Using Quantum ESPRESSO with LDA, we calculated the defect formation energy and maximum gap near the Fermi level of 11 oxygen vacancies. The table summarises these values.

| crystal | crystal structure | defect | defect formation energy (eV) | max. gap near the Fermi level (eV) |
|---|---|---|---|---|
| LaYO3 | P3m1 | O vacancy (4-fold site), cell of 29 atoms | 7.17 | 3.179 |
| ZrO2 | P4_2/nmc | O vacancy, cell of 23 atoms | 6.47 | 2.900 |
| La2O3 | C2/m | O vacancy (4-fold site), −2.4% biaxial strain in the (10-10) plane, cell of 29 atoms | 7.12 | 3.074 |
| NaInW2O8 | P2 | O vacancy (site 3 of 4), cell of 23 atoms | 4.53 | 1.549 |
| Mg2ZnO3 | P-3m1 | O vacancy (next to 6 Mg), +1.2% biaxial strain in the (0001) plane, cell of 23 atoms | 7.32 | 1.225 |
| Ta2O5 | Pbam | O vacancy (site 1 of 3), cell of 27 atoms | 2.15 | 2.658 |
| Mg4CdCuO6 | P2/m | O vacancy (site 3 of 4), cell of 23 atoms | 5.78 | 0.419 |
| HfO2 | P4_2/nmc | O vacancy, +2.25% biaxial strain in the (001) plane, cell of 23 atoms | 0.97 | 2.698 |
| Ga3PO7 | R3m | O vacancy (1-fold site), cell of 32 atoms | 5.43 | 2.530 |
| TiO2 | P4_2/mnm | O vacancy, cell of 23 atoms | 5.37 | 2.228 |
| Ba3GeO5 | I4/mcm | O vacancy (next to 1 Ge), cell of 35 atoms | 4.26 | 3.145 |

Knowing the defect formation energy of a crystal here tells us little about its maximum gap near the Fermi level. Among these crystals, the O vacancy in Mg2ZnO3 has the highest defect formation energy, at 7.32 eV, and the O vacancy in HfO2 the lowest defect formation energy, at 0.97 eV.